This table contains 6 crystals that contain tin together with their Poisson's ratio and elastic constant C44. None of the values were taken from elsewhere, since I calculated all of them with LDA in the unnamed code.

```
crystal           Poisson's ratio  C44 (GPa)
Si7Ge8Sn (F-43m)             0.22       66.2
MoSn2 (P6_222)               0.26       78.0
SiSn3C4 (P-43m)              0.23      140.1
Si3SnC4 (P-43m)              0.20      196.7
CuSnO2 (P4mm)                0.33        1.8
Si7SnC8 (F-43m)              0.19      217.1
```

The Poisson's ratio ranges from 0.19 for Si7SnC8 to 0.33 for CuSnO2. As far as I can see, the elastic constant C44 tends to be lower where the Poisson's ratio is higher, with some exceptions. An example that breaks the pattern is MoSn2 compared with Si7Ge8Sn. Its Poisson's ratio (0.26) is higher than that of Si7Ge8Sn (0.22), and still its elastic constant C44 (78.0 GPa) is higher than the 66.2 GPa of Si7Ge8Sn. For the 3 crystals that contain carbon, I got a mean Poisson's ratio of 0.21, compared with 0.27 for all other crystals in the table.